### Density and volume per atom of crystals of space group Pm-3m

The density and volume per atom shown here for 17 crystals of space group Pm-3m were obtained by calculation, with BLYP as the method and VASP 6.6.1 as the program. The mean atomic mass is not a calculated result. It follows directly from the formula.

```
crystal  mean atomic mass (u)  density (g/cm³)  volume per atom (Å³)
Na                         23              0.9                  41.0
Mg                         24              1.4                  29.7
Ca                         40              1.5                  45.5
Ba                        137              3.4                  67.5
Sr3SnO                     80              4.6                  28.8
As                         75              5.6                  22.1
Te                        128              5.9                  35.8
Sb                        122              6.2                  32.5
Cr                         52              6.5                  13.3
Fe                         56              6.7                  13.9
Nb                         93              7.3                  21.1
Ni                         59              7.3                  13.3
Mn                         55              7.4                  12.4
Mo                         96              8.6                  18.5
Ru                        101             10.1                  16.7
Hf                        178             11.5                  25.8
Pt                        195             16.8                  19.3
```

The volume per atom and the density tend to run against each other. Where the volume per atom is larger, the density is mostly lower. The tendency does not always hold. For Hf the volume per atom is 25.8 Å³, for Cr it is 13.3 Å³. The density of Hf is 11.5 g/cm³, which is higher than the 6.5 g/cm³ of Cr.

Although Hf has the larger volume per atom, it is the denser of the two. The reason is that its atoms are heavier on average, 178 u against 52 u for Cr, and density is the mean atomic mass divided by the volume per atom. The highest density in the table belongs to Pt, at 16.8 g/cm³, and the lowest to Na, at 0.9 g/cm³.